For 8 crystals that contain selenium, we report the volume per atom and density as obtained from calculations with PBE+D3(BJ), run in GPAW.

```
crystal,volume per atom (Å³),density (g/cm³)
CdSe (wurtzite),28.4,5.6
Ga3TeSe2 (Cm),26.4,5.2
Ga4Te3Se2S (Cm),23.9,5.9
ZrSn3Se2S6 (C2/m),23.1,4.8
TiTaSe2S2 (P-6m2),19.9,6.3
ReW3Se8 (P-6m2),19.7,9.6
VPtSe3S (Pm),19.1,7.5
ReWSe2S2 (Pm),18.5,8.8
```

Looking at the volume per atom and the density side by side, one tends to fall as the other rises: a larger volume per atom mostly comes with a lower density. An example that runs the other way is CdSe, whose volume per atom of 28.4 Å³ is larger than the 23.1 Å³ of ZrSn3Se2S6, while its density, 5.6 g/cm³, is higher than the 4.8 g/cm³ found for ZrSn3Se2S6. The atoms of CdSe are heavier on average than those of ZrSn3Se2S6, at 96 u against 66 u. This is the entire reason why CdSe is the denser crystal even though its volume per atom is larger, because density is the mean atomic mass divided by the volume per atom. Of all entries, CdSe has the largest volume per atom, at 28.4 Å³, while ReWSe2S2 has the smallest volume per atom, at 18.5 Å³. Taken together, the 5 crystals in the table that contain sulfur reach a mean volume per atom of 20.9 Å³, while the others average 24.8 Å³. A close match in volume per atom does not imply a close match in density, as the comparison of TiTaSe2S2 and ReW3Se8 shows: their volumes per atom are 19.9 Å³ and 19.7 Å³, their densities 6.3 g/cm³ and 9.6 g/cm³.